All values of Grüneisen parameter, formation energy and linear thermal expansion coefficient at 300 K in the table refer to 6 crystals that contain indium and were computed with UPET 0.3.1 at the PET-OMAD-S level.

| crystal | Grüneisen parameter at 300 K | formation energy (eV/atom) | linear thermal expansion at 300 K (×10⁻⁶/K) |
|---|---|---|---|
| In3BN4 (P-43m) | 0.988 | -0.072 | 5 |
| In3AsP2 (I-4m2) | 0.639 | -0.198 | 5 |
| Li3In2 (R-3m) | 1.391 | -0.333 | 29 |
| InB3N4 (P-43m) | 1.380 | -0.343 | 5 |
| YInAu2 (Heusler) | 2.557 | -0.735 | 17 |
| YInPd2 (Heusler) | 2.504 | -0.840 | 16 |

Across the table, the Grüneisen parameter generally runs opposite to the formation energy: where the formation energy is higher, the Grüneisen parameter is usually smaller. For In3BN4 and In3AsP2 the tendency does not hold. With -0.072 eV/atom, the formation energy of In3BN4 is higher than the -0.198 eV/atom of In3AsP2, yet its Grüneisen parameter, 0.988, is larger than 0.639. Of all entries, In3BN4 shows the highest formation energy, -0.072 eV/atom, and YInPd2 the lowest, -0.840 eV/atom.